Calculated band gap, ionisation energy and electron affinity of sheets that contain magnesium

Below are 10 sheets that contain magnesium with their band gap, ionisation energy and electron affinity, each calculated with HSE06 using VASP. Before these calculations, a relaxation with PBE fixed the crystal structures.

```
crystal     band gap (eV)  ionisation energy (eV)  electron affinity (eV)
Mg2SnTeSe6          1.563                   5.970                     4.4
MgO                 4.254                   5.986                     1.7
Mg2SnBr6            3.792                   6.980                     3.2
MgCdI4              3.299                   7.059                     3.8
MgSnI6              1.807                   7.116                     5.3
MgI2                4.614                   7.161                     2.5
MgSnI4Br2           2.092                   7.315                     5.2
MgCdBr4             4.611                   8.066                     3.5
MgSnBr6             3.131                   8.213                     5.1
MgZnCd2Cl8          5.569                   8.897                     3.3
```

MgZnCd2Cl8 shows the largest band gap in the table, at 5.569 eV, while Mg2SnTeSe6 shows the smallest band gap, at 1.563 eV. Crystals with a larger electron affinity tend to have a smaller band gap, though not in every case. MgZnCd2Cl8 runs against this trend. Its electron affinity is larger than that of MgO (3.3 eV against 1.7 eV), yet its band gap is larger (5.569 eV against 4.254 eV).